The densities of states near the Fermi level of 10 crystals that contain mercury are given below. These values come from calculations with r2SCAN in VASP 6.6.1. All crystal structures had been optimized with PBEsol before the calculations. Note on the mass column: it comes from the formula alone, not from the calculations.

| crystal | structure | mean atomic mass (u) | DOS within 0.2 eV of the Fermi level (states/eV per atom) |
|---|---|---|---|
| LuHgSn | half-Heusler | 164.8 | 0.58 |
| GaHgO2 | P6_3/mmc | 75.6 | 0.41 |
| HgTe2I | Pmma | 145.7 | 0.40 |
| LuVHg | I4mm | 142.2 | 0.38 |
| AlHg3 | I4/mmm | 157.2 | 0.32 |
| InHg3 | I4/mmm | 179.1 | 0.30 |
| GaHg3 | I4/mmm | 167.9 | 0.30 |
| Ni4Hg3Si3 | Pm | 92.1 | 0.27 |
| ZnBeHg2 | P2_1 | 118.9 | 0.26 |
| HgSn4S5 | I4/mmm | 83.6 | 0.20 |

Look at the column for the density of states near the Fermi level. Its largest entry, 0.58 states/eV per atom, is that of LuHgSn. Its smallest entry, 0.20 states/eV per atom, is that of HgSn4S5. We look for a trend between the density of states near the Fermi level and the mean atomic mass. This table shows none.